The numbers below are calculated, not measured. They give ionisation energy and minimum direct gap for 13 films that contain iodine, from HSE06@PBE runs in GPAW. All crystal structures come from an earlier relaxation with PBE.

```
crystal	crystal structure	film	ionisation energy (eV)	minimum direct gap (eV)
Ba6SiGeI4(010)	Fdd2	7.1 Å	2.802	1.0
Cs6IClO2(11-20)	P-6m2	8.1 Å	3.761	2.8
Ca4AsPI2(010)	C2/m	8.7 Å	4.276	2.1
Li4IN(11-20)	R-3m	3.9 Å	4.368	2.4
CsI(110)	CsCl type	16.5 Å	5.608	4.2
Cs2IF(11-20)	R-3m	7.2 Å	5.621	4.2
CsRbI2(11-20)	R-3m	13.5 Å	5.840	4.3
CsTlI2(10-10)	P-3m1	4.5 Å	5.934	3.5
Li4ICl3(10-10)	–	14 Å, I at the surface	6.309	4.3
Cs2SnI4Br2(101)	I4/mmm	20.5 Å	6.317	1.3
RbNaICl(110)	P4mm	12.9 Å	6.405	4.9
CaIF(11-20)	P6_3/mmc	11.0 Å	6.552	4.7
SrI2(100)	Pnma	18.9 Å	6.890	4.7
```

For ionisation energy, SrI2(100) is at the top with 6.890 eV. Ba6SiGeI4(010) is at the bottom with 2.802 eV. There is a rough trend. A larger minimum direct gap mostly comes with a higher ionisation energy. Cs2SnI4Br2(101) and CsI(110) are a counterexample. With 4.2 eV against 1.3 eV, CsI(110) has the larger minimum direct gap. But its ionisation energy is lower: 5.608 eV, against 6.317 eV for Cs2SnI4Br2(101).